Calculated density, density of states near the Fermi level, volume per atom and formation energy for crystals of two elements

This table holds density, density of states near the Fermi level, volume per atom and formation energy of 12 crystals of two elements. Each value is a PBEsol result from VASP.

```
crystal  structure  density (g/cm³)  DOS within 0.2 eV of the Fermi level (states/eV per atom)  volume per atom (Å³)  formation energy (eV/atom)
La3Ag     P6_3/mmc            7.554                                                        1.3                  28.8                       -0.02
NiRu          Pmm2           11.114                                                        1.3                  11.9                        0.10
MnFe4         Fmmm            8.576                                                        1.0                  10.8                        0.03
Tl6Mo        Fm-3m           12.093                                                        1.0                  25.9                        0.54
Ta3Ge5      P4/mmm           11.373                                                        0.8                  16.5                        0.17
Mo3N        P6_322            9.695                                                        0.7                  12.9                       -0.31
Ni5Ge3        Cmmm            9.101                                                        0.5                  11.7                       -0.30
Pb3C5         P3m1            9.468                                                        0.3                  14.9                        1.44
Ga4W          Immm            9.132                                                        0.3                  16.8                        0.20
Cd4Ag5      I4/mmm           10.092                                                        0.3                  18.1                       -0.06
OsB2          Pmmn           12.889                                                        0.2                   9.1                       -0.23
Si3Pb        P-4m2            5.013                                                        0.1                  24.1                        0.30
```

No clear link between volume per atom and density of states near the Fermi level appears here. With volume per atom values of 11.9 Å³ and 11.7 Å³, NiRu and Ni5Ge3 are almost alike. In density of states near the Fermi level they are not: 1.3 states/eV per atom against 0.5 states/eV per atom.